Calculations with PBEsol in VASP provide the defect formation energy and gap between filled and empty levels of the 9 point defects in crystals that contain calcium compiled below.

| crystal | crystal structure | defect | defect formation energy (eV) | gap between filled and empty levels (eV) |
|---|---|---|---|---|
| CaMg4O5 | R-3m | Ca-on-Mg antisite (site 2 of 2), cell of 40 atoms | 0.2 | 4.24 |
| CaHf2PbO6 | Imm2 | Ca-on-Pb antisite, cell of 40 atoms | −4.1 | 3.47 |
| CaTiSiO5 | C2/c | Ti-on-Si antisite, cell of 32 atoms | −0.1 | 3.16 |
| CaZnO2 | P3m1 | Zn interstitial, cell of 37 atoms | 0.5 | 1.17 |
| CaMg3H8 | Immm | Mg vacancy (site 1 of 2), cell of 23 atoms | 4.9 | 0.27 |
| Ca3Ag3AsP2 | P-6 | Ca vacancy, cell of 26 atoms | 3.9 | 0.00 |
| Ca2AsH | P4/mmm | As vacancy, cell of 31 atoms | 3.6 | 0.00 |
| SrCaTi2O6 | I-42m | Li interstitial, cell of 41 atoms | 0.8 | 0.00 |
| CaMgSi | Pnma | Mg-on-Ca antisite, cell of 24 atoms | 1.1 | 0.00 |

The defect formation energy of the Mg vacancy in CaMg3H8, 4.9 eV, is the highest defect formation energy in the set. At the other end lies the Ca-on-Pb antisite in CaHf2PbO6, with −4.1 eV. In most cases, the gap between filled and empty levels is smaller where the defect formation energy is higher. The Mg vacancy in CaMg3H8 and the Li interstitial in SrCaTi2O6 run counter to this trend. The defect formation energy is 4.9 eV for the Mg vacancy in CaMg3H8 and 0.8 eV for the Li interstitial in SrCaTi2O6, whereas the gap between filled and empty levels is 0.27 eV and 0.00 eV, so that the gap between filled and empty levels of the Mg vacancy in CaMg3H8 is larger despite its higher defect formation energy. The 5 crystals that contain oxygen have a mean defect formation energy of −0.5 eV, the others one of 3.4 eV. Only neutral defects are treated, and their energies are referenced to the pure elements, with which atoms are exchanged.